The mean nearest-neighbour distance and transverse speed of sound given below were computed for 6 crystals that contain silver at the LDA level, with the unnamed plane-wave code used for all runs.

```
crystal,structure,mean nearest-neighbour distance (Å),transverse speed of sound (km/s)
TlAg,P4/mmm,3.012,0.576
Ag2BrCl,R-3m,2.715,1.257
CdAg,P4/mmm,2.852,1.476
LiAg7,Fm-3m,2.813,1.991
RbAgF3,cubic perovskite,2.305,2.019
LiTa2AgO6,R32,2.004,2.862
```

Of all entries, LiTa2AgO6 has the highest transverse speed of sound, at 2.862 km/s, while TlAg has the lowest transverse speed of sound, at 0.576 km/s. A larger mean nearest-neighbour distance mostly goes together with a lower transverse speed of sound in this table. An exception is found for CdAg and Ag2BrCl: CdAg has the larger mean nearest-neighbour distance of the two (2.852 Å against 2.715 Å), yet its transverse speed of sound is higher (1.476 km/s against 1.257 km/s).